## Calculated density, formation energy and mean nearest-neighbour distance of crystals that contain lanthanum

The table lists the density, formation energy and mean nearest-neighbour distance of 15 crystals that contain lanthanum, as calculated with PBE+D3(BJ) in GPAW. The mean atomic mass given in the table is derived from the formula, not from the calculations.

| crystal | structure | density (g/cm³) | formation energy (eV/atom) | mean nearest-neighbour distance (Å) | mean atomic mass (u) |
|---|---|---|---|---|---|
| LaSbTe4 | P-6m2 | 6.34 | -0.42 | 3.1261 | 128.5 |
| LaSnPb2 | P4/mmm | 9.80 | -0.55 | 3.4216 | 168.0 |
| LaCuBi2Se5 | P3m1 | 6.97 | -0.70 | 2.7941 | 112.8 |
| LaVSe4 | P-6m2 | 5.68 | -0.74 | 2.7692 | 84.3 |
| LaVAs2Cl2 | Pm | 4.69 | -0.87 | 2.5052 | 68.4 |
| LaLuTe6 | Amm2 | 7.57 | -0.97 | 3.1020 | 134.9 |
| LaYC2I2 | Cm | 5.44 | -1.09 | 2.3009 | 84.3 |
| LaNbS4 | Cm | 4.42 | -1.25 | 2.5022 | 60.0 |
| LaSb | rock salt | 6.42 | -1.26 | 3.2306 | 130.3 |
| LaTe | rock salt | 6.75 | -1.60 | 3.2000 | 133.3 |
| La2CuS4 | I4/mmm | 5.24 | -1.70 | 2.5394 | 67.1 |
| LaBiS2O | P4/nmm | 6.32 | -1.87 | 2.5205 | 85.6 |
| LaSe | rock salt | 6.58 | -2.03 | 3.0182 | 108.9 |
| LaS | rock salt | 5.76 | -2.33 | 2.9103 | 85.5 |
| LaLuO3 | P3m1 | 8.23 | -3.45 | 2.2846 | 72.4 |

The largest mean nearest-neighbour distance in the table is found for LaSnPb2 (3.4216 Å), the smallest for LaLuO3 (2.2846 Å). Where the mean atomic mass is higher, the mean nearest-neighbour distance is, as a rule, larger too. This tendency is not followed by LaYC2I2 and La2CuS4. Although LaYC2I2 has the higher mean atomic mass (84.3 u against 67.1 u), its mean nearest-neighbour distance is smaller (2.3009 Å against 2.5394 Å). For LaLuTe6 relative to LaSb, too, the tendency is not observed. With 134.9 u against 130.3 u, the mean atomic mass of LaLuTe6 is higher, whereas its mean nearest-neighbour distance of 3.1020 Å is smaller than the value of 3.2306 Å found for LaSb.